We calculated the transverse speed of sound and volume per atom of 19 crystals of four elements with SevenNet-l3i5, using SevenNet 0.13.0. The results are shown in the table below.

| crystal | transverse speed of sound (km/s) | volume per atom (Å³) |
|---|---|---|
| TiTaNbC3 (Imm2) | 4.45 | 10.97 |
| HfTi2CN2 (I4mm) | 4.28 | 10.67 |
| Ba2ZrHfO6 (P4/mmm) | 3.64 | 15.13 |
| ScAlIn2O6 (R3) | 3.61 | 11.68 |
| MgZnSi2O6 (Cm) | 3.43 | 9.82 |
| Y3GaInN5 (R3m) | 3.24 | 13.42 |
| MgGaInO4 (R3m) | 3.23 | 12.07 |
| Sc2HfSiO7 (Cm) | 3.08 | 13.34 |
| TaW3Si6Ge2 (C2/m) | 3.01 | 14.40 |
| Al4GaSb3P2 (R3m) | 2.55 | 25.90 |
| AlIn3As3P (Amm2) | 2.40 | 27.28 |
| AlGa4As4N (I-4m2) | 2.35 | 20.80 |
| GaCuSeS (Cc) | 2.29 | 20.79 |
| GaInAg2O4 (P2/m) | 2.19 | 13.98 |
| Zn2CdSnO4 (P1) | 1.98 | 14.86 |
| NiPtRu2Si8 (R3m) | 1.71 | 14.82 |
| Ta5NbHgSn (Pmm2) | 1.60 | 18.87 |
| HfCu2HgS4 (I-42m) | 1.55 | 21.75 |
| MgCd2Hg3Se6 (P3m1) | 1.49 | 29.95 |

The crystal with the largest volume per atom is MgCd2Hg3Se6 (29.95 Å³), and the one with the smallest volume per atom is MgZnSi2O6 (9.82 Å³). There is a tendency in the table: where the volume per atom is larger, the transverse speed of sound is usually lower. It is a tendency, not a strict law, so some crystals may not follow it.

One exception is given by Al4GaSb3P2 and NiPtRu2Si8, with values of volume per atom of 25.90 Å³ and 14.82 Å³ and values of transverse speed of sound of 2.55 km/s and 1.71 km/s. Here the crystal with the larger volume per atom, Al4GaSb3P2, has the higher transverse speed of sound. It is instructive to compare Ba2ZrHfO6 with Zn2CdSnO4. Their volume per atom is almost the same (15.13 Å³ and 14.86 Å³), yet the transverse speed of sound is 3.64 km/s for Ba2ZrHfO6 and 1.98 km/s for Zn2CdSnO4. It helps to compare groups. Among the 3 crystals that contain mercury, the volume per atom averages 23.52 Å³, whereas the remaining crystals average 15.62 Å³.